### Crystals of three elements, formation energy and Drude plasma energy

Calculated with r2SCAN in the unnamed code, the formation energy and Drude plasma energy of 11 crystals of three elements are listed here.

| crystal | structure | formation energy (eV/atom) | Drude plasma energy (eV) |
|---|---|---|---|
| RuWMo2 | Heusler | 0.2056 | 7.51 |
| InCu2Ag | P-6m2 | 0.1987 | 7.82 |
| TaCo2Mo | Cmmm | 0.0956 | 6.37 |
| InCu2Au | P4/mmm | −0.0596 | 8.66 |
| NbVMo2 | F-43m | −0.0798 | 7.54 |
| In2Ni3Pd | P-6m2 | −0.0932 | 3.76 |
| Ti2AlCu | I4/mmm | −0.2613 | 4.99 |
| TiVSi4 | F222 | −0.4800 | 3.90 |
| HfTa3Si2 | Fmm2 | −0.6397 | 3.88 |
| HfTaC | P3m1 | −0.7103 | 4.59 |
| Sc3Sb2S | P-3m1 | −1.4226 | 3.23 |

A higher formation energy tends to go with a higher Drude plasma energy, though not without exceptions. An exception is RuWMo2. Its formation energy, 0.2056 eV/atom, is higher than that of InCu2Au, −0.0596 eV/atom, but its Drude plasma energy, 7.51 eV, is lower than the 8.66 eV of InCu2Au.